Calculated elastic constant C12 and formation energy for crystals that contain aluminium

The table lists the elastic constant C12 and formation energy of 8 crystals that contain aluminium, calculated with PET-OMat-S in UPET.

```
crystal                C12 (GPa)  formation energy (eV/atom)
VAlSb (P3_112)             58.00                      -0.067
CaAl2Si2 (P4mm)            28.42                      -0.139
AlGa2AsN4 (P-42m)         114.93                      -0.244
ThAl8Fe4 (I4/mmm)          55.23                      -0.408
AlNiCuPt (F-43m)          183.11                      -0.457
HfAlAu (half-Heusler)     100.76                      -0.526
Al7Cu2Ru5 (P4/mmm)        128.04                      -0.567
Ba2AlPSe6 (P4/mmm)         31.62                      -0.865
```

No consistent trend links the elastic constant C12 to the formation energy across these crystals. At -0.067 eV/atom, the formation energy of VAlSb is the highest in the set. The formation energy of Ba2AlPSe6, -0.865 eV/atom, is the lowest.